The table lists the maximum atomic spin moment and maximum gap near the Fermi level of 8 point defects in crystals that contain chlorine, all calculated with PBE+D3(BJ) in VASP. Before these calculations, the structures were relaxed with PBEsol, which is not the method used for the values themselves.

```
crystal     crystal structure                                                               defect  max. spin moment of an atom (μB)  max. gap near the Fermi level (eV)
Cs6BrCl5                 Cmmm                           Cl vacancy (site 2 of 3), cell of 23 atoms                             0.012                                 3.7
K4NaCl5                  C2/m                            K vacancy (site 2 of 2), cell of 29 atoms                             0.100                                 5.3
Cs2AlAgCl6              Fm-3m                                         Cs vacancy, cell of 39 atoms                             0.109                                 2.2
Rb4HCl3                P4/mmm                                           Se-doped, cell of 32 atoms                             0.313                                 3.3
CsCl                rock salt                                    Cl interstitial, cell of 33 atoms                             0.324                                 4.6
Cs2BrCl                P4/mmm  Te-doped, +1.2% biaxial strain in the (001) plane, cell of 32 atoms                             0.407                                 3.5
Cs4IClF2                 P4/m                                           Te-doped, cell of 32 atoms                             0.420                                 2.8
LiCl                     R-3m                        3.7% S, +1% biaxial strain in the (111) plane                             0.463                                 5.0
```

The maximum atomic spin moment does not follow the maximum gap near the Fermi level in any clear way here. At 5.3 eV, the maximum gap near the Fermi level of the K vacancy in K4NaCl5 is the largest in the table. At the other end stands the Cs vacancy in Cs2AlAgCl6, whose maximum gap near the Fermi level of 2.2 eV is the smallest. The mean maximum gap near the Fermi level is 3.4 eV for the 5 crystals that contain caesium and 4.5 eV for those that do not.